Band gap and volume per atom for a set of crystals that contain tellurium

We report the band gap and volume per atom of 10 crystals that contain tellurium, calculated at the LDA level with CP2K 2026.2.

```
crystal              band gap (eV)  volume per atom (Å³)
MgTe (R3m)                     2.2                 33.07
K2Te3 (Pnma)                   0.5                 35.08
Cd4Te3Se (Pm)                  0.4                 31.99
Zn5HgTe4Se2 (P3m1)             0.3                 26.52
GeBi2Sb2Te7 (P-3m1)            0.2                 31.02
Cd3Hg3Te5Se (P3m1)             0.0                 32.76
GeSnTe2 (Pm)                   0.0                 28.70
Ga2GeTe4 (R3m)                 0.0                 25.81
Bi2Sb2Te5Se (Cm)               0.0                 30.97
TiTe2 (CdI2 type)              0.0                 25.39
```

- Where the volume per atom is larger, the band gap is usually larger too.
- For Cd3Hg3Te5Se and Zn5HgTe4Se2, the trend is reversed: 32.76 Å³ against 26.52 Å³ in volume per atom, but 0.0 eV against 0.3 eV in band gap, so the band gap of Cd3Hg3Te5Se is smaller.
- For MgTe and Cd3Hg3Te5Se, the volumes per atom almost coincide at 33.07 Å³ and 32.76 Å³, while the band gaps are 2.2 eV and 0.0 eV.